Below are the density of states near the Fermi level, surface energy, work function and band gap of 11 films with (100) faces that contain gallium, all calculated with PBEsol using VASP.

```
crystal        crystal structure    film  DOS within 0.2 eV of the Fermi level (states/eV per atom)  surface energy (J/m²)  work function (eV)  band gap (eV)
Zr3Ga2(100)               P4/mbm  14.5 Å                                                        1.2                   2.20                3.74            0.0
GaNi2Sb(100)              Pmn2_1   3.6 Å                                                        0.8                   1.23                4.52            0.0
MgSc2Ga2(100)             P4/mbm  14.5 Å                                                        0.8                   1.58                3.61            0.0
ZrGa3(100)                I4/mmm   3.9 Å                                                        0.7                   1.64                3.97            0.0
GaMoAs(100)                 I4mm   8.2 Å                                                        0.6                   2.04                4.52            0.0
Ga3Co(100)              P4_2/mnm   9.3 Å                                                        0.6                   1.74                4.41            0.0
TaGa3(100)                I4/mmm   7.6 Å                                                        0.5                   1.70                4.53            0.0
BaLi2Ga2(100)             I4/mmm   9.9 Å                                                        0.5                   0.61                2.81            0.0
Al5Ga(100)                  C2/m  18.1 Å                                                        0.4                   1.09                4.27            0.0
GaPd2Sb(100)              Pmn2_1   7.5 Å                                                        0.4                   1.15                4.63            0.0
Ga3Sb2N(100)               I-4m2   5.8 Å                                                        0.2                   0.42                4.55            0.0
```

Where the surface energy is higher, the density of states near the Fermi level is mostly higher too. Against this trend, GaMoAs(100) has a density of states near the Fermi level of 0.6 states/eV per atom, which is lower than the 0.8 states/eV per atom of GaNi2Sb(100), although its surface energy of 2.04 J/m² is higher than the 1.23 J/m² of GaNi2Sb(100).